Calculated net spin moments per atom across crystals that contain oxygen

VASP was used to compute the net spin moments per atom of 12 crystals that contain oxygen with PBE. The table collects the results. The structures themselves were not relaxed here. That was done before, with PBEsol. The mean atomic mass is not a calculated result. It follows directly from each formula.

| crystal | structure | net moment per atom (μB) | mean atomic mass (u) |
|---|---|---|---|
| Ba2TaFeO6 | P4/mmm | 0.401 | 61 |
| Ba2Zr2Ni3O8 | I4/mmm | 0.047 | 51 |
| Sr2RuSnO6 | P4/mbm | 0.174 | 49 |
| VInO3 | Pnma | 0.394 | 43 |
| CdNi2O4 | spinel | 0.285 | 42 |
| Mn3ZnO4 | R-3m | 1.769 | 37 |
| InNi2PO6 | R3 | 0.005 | 36 |
| NbVO4 | I4_1md | 0.333 | 35 |
| TiFeO3 | Pnma | 0.800 | 30 |
| CrO2 | P4_2/mnm | 0.667 | 28 |
| Li2CoGeO4 | P2/m | 0.376 | 26 |
| LiFeO2 | R-3m | 0.250 | 24 |

The net spin moment per atom ranges from 0.005 μB for InNi2PO6 up to 1.769 μB for Mn3ZnO4. The net spin moment per atom and the mean atomic mass show no clear link in this table. Similar net spin moment per atom does not mean similar mean atomic mass. Ba2TaFeO6 and VInO3 show this, with a net spin moment per atom of 0.401 μB and 0.394 μB but a mean atomic mass of 61 u and 43 u.